# Calculated formation energy and bulk modulus of crystals that contain carbon

For 17 crystals that contain carbon, we calculated the formation energy and bulk modulus with MACE-MPA-0 as implemented in MACE 0.3.16.

```
crystal	structure	formation energy (eV/atom)	bulk modulus (GPa)
Si5GeSnC5	P3m1	0.154	143.4
Si4SnC5	P3m1	0.013	193.2
Mn6ZnAlC2	P4/mmm	-0.171	157.9
TiTaNbC3	P3m1	-0.726	318.5
Ta3RuC2	P6_3/mmc	-0.499	253.1
SiGePbC	P3m1	0.597	65.7
Al5Ga5As2C6	P3m1	0.205	117.3
NbGaC2	R3m	0.369	101.6
Nb4C3N	Fmm2	-0.390	315.7
TaNb2CN2	C2/m	-0.845	332.2
Si6GeSn2C7	P3m1	0.188	130.3
ZrHf2C2N	P-3m1	-1.298	263.9
Hf2CrCN2	I4/mmm	-1.200	249.9
TaMo2CN2	Amm2	-0.469	402.3
Ta5MoC6	Cmmm	-0.531	384.2
Ta3C2N	R32	-0.501	313.1
TaNb2C3	Cmmm	-0.579	352.3
```

Of all crystals listed, SiGePbC has the highest formation energy (0.597 eV/atom), while ZrHf2C2N has the lowest formation energy (-1.298 eV/atom). On the whole, the formation energy and the bulk modulus move in opposite directions, with a higher formation energy mostly matching a lower bulk modulus. TaMo2CN2 and ZrHf2C2N run against this tendency. TaMo2CN2 has the higher formation energy of the two (-0.469 eV/atom against -1.298 eV/atom), yet its bulk modulus is higher (402.3 GPa against 263.9 GPa).